Elastic constant C33, elastic constant C44 and longitudinal speed of sound of elemental crystals

Here we look at 14 elemental crystals. Their elastic constant C33, elastic constant C44 and longitudinal speed of sound were calculated with PBEsol in Quantum ESPRESSO and are given in the table.

```
crystal  structure  C33 (GPa)  C44 (GPa)  longitudinal speed of sound (km/s)
C         P6_3/mmc     1340.8      463.7                              18.116
Be             hcp      384.2      166.7                              13.312
Ti          P6/mmm      259.5       56.3                               6.543
Te          P3_221       91.0       49.7                               3.311
Ti             hcp      200.2       41.8                               6.156
Se          P3_121      103.9       38.5                               3.175
Au             hcp      231.6       23.4                               3.353
Zr             hcp      172.8       22.5                               4.572
Mg            R-3m       66.5       18.0                               5.959
La        P6_3/mmc       63.0       15.4                               2.794
In          I4/mmm       50.5       13.4                               2.613
La             hcp       51.9        9.2                               2.601
Sr             hcp       26.4        6.3                               2.740
Li            R-3m       29.0        5.1                               6.068
```

Of the crystals in the table, C has the highest elastic constant C33, at 1340.8 GPa, and Sr has the lowest elastic constant C33, at 26.4 GPa. Crystals with a higher elastic constant C33 mostly have a higher elastic constant C44 as well. Not every pair fits. Au has an elastic constant C33 of 231.6 GPa and Te one of 91.0 GPa, so the elastic constant C33 of Au is higher, but the elastic constant C44 of Au is lower: 23.4 GPa, compared with 49.7 GPa for Te.